## Effective electron mass, ionisation energy, minimum direct gap and energy above the bulk of sheets that contain selenium

Listed below are 7 sheets that contain selenium with their effective electron mass, ionisation energy, minimum direct gap and energy above the bulk, all calculated in CP2K 2026.2 with optB88-vdW.

```
crystal          form  electron mass (mₑ)  ionisation energy (eV)  minimum direct gap (eV)  energy above the bulk (J/m²)
HfSeS        3 layers                0.34                   6.092                    0.809                         0.423
Hf3Se5S  single layer                0.36                   6.010                    1.584                         0.371
WSe2         5 layers                0.57                   5.076                    1.446                         0.414
PtSnSe4      3 layers                0.45                   5.553                    0.688                         0.383
WMoSe4   single layer                0.47                   5.317                    1.422                         0.405
HfSe2        4 layers                0.35                   5.841                    1.471                         0.408
W2Se3S       2 layers                0.45                   4.996                    1.472                         0.417
```

Where the ionisation energy is higher, the effective electron mass is usually smaller. One exception is WMoSe4. It has a higher ionisation energy than W2Se3S, 5.317 eV against 4.996 eV, but a larger effective electron mass, 0.47 mₑ against 0.45 mₑ. For the 3 crystals that contain hafnium, the mean effective electron mass comes to 0.35 mₑ. For the others it comes to 0.48 mₑ.